Computed ionisation energy and band gap across sheets that contain sulfur

Each of the 6 sheets that contain sulfur in the table was calculated with optB88-vdW in Quantum ESPRESSO 7.5, and the rows give the resulting ionisation energy and band gap. Structural relaxation was not part of these runs. It had been done before, with PBE+D3(BJ).

\begin{tabular}{lrrr}
\hline
crystal & form & ionisation energy (eV) & band gap (eV) \\
\hline
MoS2 & 4 layers & 5.52 & 0.902 \\
WS2 & turned 180°, S over W & 5.53 & 1.343 \\
WMoSe2S2 & single layer & 5.72 & 1.719 \\
HfS2 & 2 layers & 6.56 & 1.176 \\
Sb2S3 & 3 layers & 5.77 & 0.429 \\
SnS2 & turned 180°, S over S & 6.94 & 1.356 \\
\hline
\end{tabular}

Between the band gap and the ionisation energy, no consistent trend can be seen here. The ionisation energy spans from 5.52 eV for MoS2 to 6.94 eV for SnS2.